## Summary of work function, net spin moment per atom, surface energy and density of states near the Fermi level across films that contain iron

The table lists work function, net spin moment per atom, surface energy and density of states near the Fermi level for 11 films that contain iron, calculated with PBE in Quantum ESPRESSO 7.5.

| crystal | crystal structure | film | work function (eV) | net moment per atom (μB) | surface energy (J/m²) | DOS within 0.2 eV of the Fermi level (states/eV per atom) |
|---|---|---|---|---|---|---|
| TiFeSb4(100) | I422 | 13.3 Å | 4.6 | 0.36 | 0.6 | 0.590 |
| FeCo2Pd(110) | P4mm | 7.5 Å | 4.6 | 1.69 | 2.0 | 0.971 |
| CsFeMoP2(100) | I-4m2 | 7.9 Å | 3.5 | 0.57 | 0.9 | 0.602 |
| LiFeO2(001) | I4_1/amd | 4.2 Å | 4.8 | 1.08 | 0.5 | 0.262 |
| Fe2NiPt3(001) | P2/m | 19.8 Å | 5.1 | 1.34 | 1.8 | 1.014 |
| AlFe3(110) | Fm-3m | 6.1 Å | 4.7 | 1.78 | 2.1 | 0.929 |
| MnFeNi2(100) | I-4m2 | 5.3 Å | 4.4 | 2.00 | 2.1 | 1.027 |
| FeCo(010) | Cmme | 4.0 Å | 4.8 | 2.34 | 2.2 | 0.930 |
| FePd(10-10) | R-3m | 3.9 Å | 4.5 | 1.73 | 1.6 | 0.877 |
| Fe2Ni3(100) | C2/m | 10.8 Å | 4.5 | 1.51 | 2.2 | 1.054 |
| Fe5Ni(010) | Cmmm | 6.0 Å | 4.7 | 2.42 | 2.5 | 1.147 |

The net spin moment per atom is largest for Fe5Ni(010) and smallest for TiFeSb4(100), at 2.42 μB and 0.36 μB. In most cases a larger net spin moment per atom comes with a higher surface energy. AlFe3(110) and Fe2Ni3(100) run against this: AlFe3(110) has the larger net spin moment per atom (1.78 μB against 1.51 μB), yet its surface energy is lower, 2.1 J/m² against 2.2 J/m².